Using PBE as implemented in VASP 6.6.1, the band gap and effective electron mass were calculated for 10 crystals that contain strontium. The results are shown below. Before these calculations, the structures were relaxed with a different method, PBEsol. No calculation is needed for the mean atomic mass, which is determined by the formula alone.

```
crystal	structure	band gap (eV)	electron mass (mₑ)	mean atomic mass (u)
Sr3V2O8	R-3m	3.7	2.067	38
Sr2ScNbO6	I4/mmm	2.7	0.592	41
SrZrO3	Pnma	3.8	0.682	45
BaSrZr2O6	P4/mmm	3.3	0.490	50
BaSrScTaO6	P4_2/mmc	3.2	0.545	55
Ba2Sr3Ta2Nb2O15	P3m1	3.2	0.776	55
SrLi4Se2I2	P4/mmm	2.1	0.559	59
Sr2LaTaO6	Pmm2	2.5	0.525	59
SrSnS3	Pnma	0.8	0.664	61
Sr4Sb2O	I4/mmm	0.9	0.205	87
```

Looking down the band gap column, the largest value belongs to SrZrO3 (3.8 eV) and the smallest to SrSnS3 (0.8 eV). If we order the crystals by mean atomic mass, the band gap mostly falls along the list. A case that runs against it is BaSrZr2O6, whose mean atomic mass of 50 u exceeds the 41 u of Sr2ScNbO6, while its band gap of 3.3 eV is larger than the value for Sr2ScNbO6, 2.7 eV.

The calculations say nothing about whether each of these crystals can be made. Some of them exist only on paper so far.